# A look at surface energy and mean nearest-neighbour distance in films with (010) faces

For 12 films with (010) faces, we calculated the surface energy and mean nearest-neighbour distance with PET-OMAD-S, using UPET, and gathered the results in the table.

| crystal | crystal structure | film | surface energy (J/m²) | mean nearest-neighbour distance (Å) |
|---|---|---|---|---|
| Na6ZnSn2(010) | C2/m | 8.1 Å | 0.400 | 2.909 |
| AuSn4(010) | Ccce | 17.6 Å | 0.412 | 2.840 |
| Pb2SeS(010) | C2/m | 6.3 Å | 0.625 | 2.814 |
| AuPdSn8(010) | C222 | 11.6 Å | 0.395 | 2.766 |
| TaNbSb2(010) | Imm2 | 11.1 Å | 1.827 | 2.748 |
| In6SbAs5(010) | Cm | 6.5 Å | 0.550 | 2.648 |
| CsGaSe3(010) | P2_1/c | 6.4 Å | 0.096 | 2.619 |
| TiSi(010) | Pnma | 3.6 Å | 2.179 | 2.463 |
| MgSiAs2(010) | Pna2_1 | 4.2 Å | 0.581 | 2.349 |
| ZrTi7N4(010) | Amm2 | 3.5 Å | 2.242 | 2.021 |
| ZrTiC2(010) | Pmmn | 4.8 Å | 2.774 | 1.813 |
| LiBC5(010) | Amm2 | 11.5 Å | 3.598 | 1.521 |

Crystals with a larger mean nearest-neighbour distance tend to have a lower surface energy, though not in every case. Compare Pb2SeS(010) with CsGaSe3(010). Pb2SeS(010) has a larger mean nearest-neighbour distance, 2.814 Å against 2.619 Å, and still its surface energy, at 0.625 J/m², is higher than that of CsGaSe3(010), at 0.096 J/m². The comparison of AuSn4(010) with AuPdSn8(010) also goes against the trend. The mean nearest-neighbour distance of AuSn4(010) is larger (2.840 Å versus 2.766 Å), while its surface energy (0.412 J/m²) is higher than that of AuPdSn8(010) (0.395 J/m²). On average, the surface energy is 2.398 J/m² for the 3 crystals that contain titanium and 0.943 J/m² for the others.